Calculations with r2SCAN in GPAW gave the defect formation energy and maximum gap near the Fermi level of 12 point defects in crystals that contain bromine, which are listed in the table.

| crystal | crystal structure | defect | defect formation energy (eV) | max. gap near the Fermi level (eV) |
|---|---|---|---|---|
| Cs2BrCl | P4/mmm | Cs vacancy, cell of 31 atoms | 5.1 | 5.528 |
| Na3BrCl2 | I4/mmm | Na vacancy (next to 4 Br and 2 Cl), cell of 29 atoms | 5.0 | 5.481 |
| BaBr2 | Pnma | Ba interstitial, cell of 25 atoms | 11.0 | 4.370 |
| LiBr | wurtzite | Br interstitial, cell of 37 atoms | 5.1 | 3.675 |
| CaBr2 | P4_2/mnm | Br vacancy, cell of 23 atoms | 4.6 | 3.276 |
| PbHBrO | Pnma | Pb vacancy, cell of 31 atoms | 4.8 | 3.164 |
| KBr | CsCl type | H interstitial, cell of 33 atoms | 2.5 | 2.454 |
| Sr3AsBr3 | Pm-3m | Br interstitial, cell of 29 atoms | -0.9 | 2.247 |
| Ca2BrN | R-3m | Ca vacancy, cell of 27 atoms | 5.0 | 2.190 |
| RbAuIBr2 | P-1 | Br vacancy (4-fold site), cell of 29 atoms | 1.3 | 1.506 |
| AgBr | rock salt | Ag vacancy, cell of 31 atoms | -0.5 | 1.388 |
| K4Br2O | I4/mmm | K interstitial, cell of 36 atoms | 1.4 | 1.286 |

At the two ends of the range of maximum gap near the Fermi level stood the Cs vacancy in Cs2BrCl with 5.528 eV and the K interstitial in K4Br2O with 1.286 eV. A larger maximum gap near the Fermi level tended to go with a higher defect formation energy in this table. Not every pair followed it. The Br interstitial in Sr3AsBr3 had a larger maximum gap near the Fermi level than the K interstitial in K4Br2O (2.247 eV against 1.286 eV), but a defect formation energy of -0.9 eV, which was lower than the 1.4 eV of the K interstitial in K4Br2O. Each defect was neutral, and its energy was referenced to the pure elements with which atoms were exchanged.